For 6 crystals of space group P3m1, band gap and lattice parameter a were calculated with PBE+D3(BJ)-ATM+SOC, using the unnamed plane-wave code. The results are tabulated below.

| crystal | band gap (eV) | a (Å) |
|---|---|---|
| Al2GaP3 | 1.53 | 3.858 |
| Al2GaAs3 | 1.04 | 4.013 |
| Al2GaSb3 | 0.35 | 4.349 |
| ZrHfMoN3 | 0.00 | 3.222 |
| ZrHfTaN3 | 0.00 | 3.180 |
| ZrHfNbN3 | 0.00 | 3.182 |

The table shows a tendency for band gap to follow lattice parameter a. Crystals with a larger lattice parameter a mostly have a larger band gap. An exception: Al2GaSb3 has a larger lattice parameter a than Al2GaP3 (4.349 Å, 3.858 Å), while its band gap of 0.35 eV is smaller than the 1.53 eV of Al2GaP3. Down the group, lattice parameter a rises at each step: Al2GaP3 3.858 Å, Al2GaAs3 4.013 Å, Al2GaSb3 4.349 Å. Mean lattice parameter a: 3.195 Å for the 3 crystals that contain zirconium, 4.073 Å for the rest. The largest lattice parameter a in the table belongs to Al2GaSb3 (4.349 Å), the smallest to ZrHfTaN3 (3.180 Å).